### Band gap and static permittivity in crystals that contain chlorine

Below are band gap and static permittivity for 6 crystals that contain chlorine. All values come from PBE+D3(BJ) calculations run in VASP.

```
crystal  structure  band gap (eV)  static relative permittivity
HfNCl         R-3m            2.2                         10.87
SnCl4         P2/c            2.3                          7.67
ZnCl2     P4_2/nmc            3.8                          5.90
CsCl     rock salt            5.0                          5.75
ZnCl2       Pna2_1            4.0                          5.63
ZnCl2        I-42d            4.0                          5.52
```

Most crystals with a higher static permittivity have a smaller band gap, with some exceptions. CsCl and ZnCl2 (I-42d) go against this. CsCl has the higher static permittivity (5.75 against 5.52), yet its band gap, 5.0 eV, is larger than that of ZnCl2 (I-42d), 4.0 eV. The band gap ranges from 2.2 eV for HfNCl to 5.0 eV for CsCl.